### The longitudinal speed of sound and minimum direct gap of crystals that contain nitrogen

The table lists the longitudinal speed of sound and minimum direct gap of 13 crystals that contain nitrogen. The values were calculated with PBEsol in the unnamed code.

| crystal | longitudinal speed of sound (km/s) | minimum direct gap (eV) |
|---|---|---|
| Y2Sc5InN8 (P4/mmm) | 8.371 | 0.2 |
| YSc2AlN4 (I4/mmm) | 9.040 | 0.3 |
| Ca6BiSbN2 (Fm-3m) | 5.419 | 0.3 |
| ScIn3N4 (R3m) | 5.788 | 0.4 |
| ZnSiN2 (R3m) | 8.002 | 0.7 |
| Zn2GaNO2 (Cmc2_1) | 6.285 | 1.1 |
| B3P2N (Cmc2_1) | 12.261 | 1.7 |
| Y3AlN4 (P3m1) | 5.954 | 2.1 |
| Hf2CN4 (P-3m1) | 5.153 | 2.7 |
| ZnH4SN2 (P2_1) | 4.376 | 3.1 |
| BeGeN2 (I-42d) | 8.939 | 3.2 |
| Mg2SiGeN4 (Pc) | 8.737 | 3.6 |
| AlB2N3 (Cmc2_1) | 12.844 | 4.3 |

The longitudinal speed of sound does not follow the minimum direct gap in any clear way here.

These calculations do not tell whether each crystal can be made. Some are known only on paper.